Log entry: bulk modulus, mean nearest-neighbour distance and minimum optical phonon frequency of crystals that contain carbon

This entry collects bulk modulus, mean nearest-neighbour distance and minimum optical phonon frequency of 13 crystals that contain carbon. We calculated everything with GFN1-xTB, using tblite 0.8.0. The mean atomic mass is not a calculated result. It follows directly from the formula.

```
crystal           bulk modulus (GPa)  mean nearest-neighbour distance (Å)  min. optical phonon at Γ (cm⁻¹)  mean atomic mass (u)
V4CN3 (Pmmm)                     180                                 2.03                             75.3                    32
Si3SnC4 (P3m1)                   198                                 1.93                             98.9                    31
Ge4C (C2/m)                       87                                 2.17                             51.3                    61
Ti4VC5 (R-3m)                    264                                 2.11                            121.3                    30
Ti4MoC5 (R-3m)                   235                                 2.14                             89.4                    35
Si4GeSnC4 (Imm2)                 167                                 2.00                             94.5                    35
HfV5CN5 (P3m1)                   183                                 2.02                             62.1                    43
Si5SnC4 (R3m)                    173                                 1.92                             72.6                    31
Ti4CN3 (C2/m)                    243                                 2.09                            144.7                    31
HfSi4C5 (R3m)                    171                                 1.95                             54.8                    35
HfTi3CN3 (R3m)                   214                                 2.09                             96.3                    47
Si4Ge3SnC2 (Cm)                  107                                 2.10                             30.7                    47
HfTi3C2N2 (Pmm2)                 220                                 2.10                            136.7                    47
```

The minimum optical phonon frequency of Ti4CN3 is highest in the table at 144.7 cm⁻¹, while that of Si4Ge3SnC2 is lowest at 30.7 cm⁻¹. Minimum optical phonon frequency and bulk modulus tend to go up together here: where the minimum optical phonon frequency is higher, the bulk modulus is mostly higher as well. Compare Si4GeSnC4 with HfV5CN5: minimum optical phonon frequency is 94.5 cm⁻¹ and 62.1 cm⁻¹, bulk modulus is 167 GPa and 183 GPa. So Si4GeSnC4 has the higher minimum optical phonon frequency but the lower bulk modulus. On average, the minimum optical phonon frequency is 117.7 cm⁻¹ for the 5 crystals that contain titanium and 67.5 cm⁻¹ for the others. Whether all of these crystals can be made is not something these calculations tell us, and some of them exist only on paper.